### Data on films with (11-20) faces: ionisation energy, minimum direct gap and electron affinity

Listed here are 10 films with (11-20) faces together with their ionisation energy, minimum direct gap and electron affinity, which were computed with PBE+D4 using CP2K. Before these calculations, all structures were relaxed with PBEsol.

```
crystal             crystal structure   film  ionisation energy (eV)  minimum direct gap (eV)  electron affinity (eV)
InCuO2(11-20)                P6_3/mmc  5.0 Å                   4.504                    0.213                   4.308
AlInTeC(11-20)                    R3m  3.6 Å                   4.997                    1.154                   4.030
Ga2InSb2As(11-20)                P3m1  8.6 Å                   4.551                    0.942                   3.799
AlBiO3(11-20)                     R3c  5.4 Å                   4.326                    2.539                   2.008
GaAl3N4(11-20)                   P3m1  7.8 Å                   5.702                    2.479                   3.223
InAlN2(11-20)                    P3m1  6.6 Å                   5.460                    1.225                   4.235
LiAgF2(11-20)                P6_3/mmc  4.4 Å                   6.221                    2.077                   4.148
BaCa2S3(11-20)                  P-3m1  4.1 Å                   4.700                    2.877                   1.822
Al3Ga2SbAs4(11-20)                R3m  6.1 Å                   5.112                    0.157                   4.955
Mg3Te2S(11-20)                   P3m1  4.4 Å                   5.923                    2.665                   3.259
```

The values give no clear sign that the minimum direct gap depends on the ionisation energy here.